Results for crystals that contain magnesium: refractive index, minimum direct gap and minimum optical phonon frequency

The table below lists the refractive index, minimum direct gap and minimum optical phonon frequency of 10 crystals that contain magnesium, as calculated with r2SCAN in the unnamed plane-wave code.

| crystal | structure | long-wavelength refractive index | minimum direct gap (eV) | min. optical phonon at Γ (cm⁻¹) |
|---|---|---|---|---|
| CsMgF3 | cubic perovskite | 1.541 | 8.0 | 157.3 |
| MgAs2O6 | C2/m | 1.784 | 3.5 | 87.3 |
| SrMg2O3 | Immm | 1.810 | 4.1 | 112.9 |
| Ca2MgO3 | P-3m1 | 1.858 | 5.2 | 166.3 |
| MgGeO3 | Cmcm | 1.910 | 3.7 | 128.0 |
| MgBe2N2 | P-3m1 | 2.090 | 5.8 | 329.3 |
| MgCdSe2 | R3m | 2.283 | 1.9 | 45.1 |
| Mg3ZnTe4 | P-43m | 2.359 | 2.4 | 57.9 |
| MgZnCdTe3 | P3m1 | 2.581 | 1.6 | 29.2 |
| MgCu2SiSe3S | Cm | 2.624 | 1.5 | 65.3 |

Among all entries, MgCu2SiSe3S shows the highest refractive index and CsMgF3 the lowest refractive index, with values of 2.624 and 1.541 respectively. Across the table, crystals with a larger minimum direct gap mostly have a lower refractive index, although the link is not strict. A counterexample appears with MgBe2N2 and MgAs2O6: with 5.8 eV against 3.5 eV, MgBe2N2 has the larger minimum direct gap, and still its refractive index is higher, at 2.090 compared with 1.784.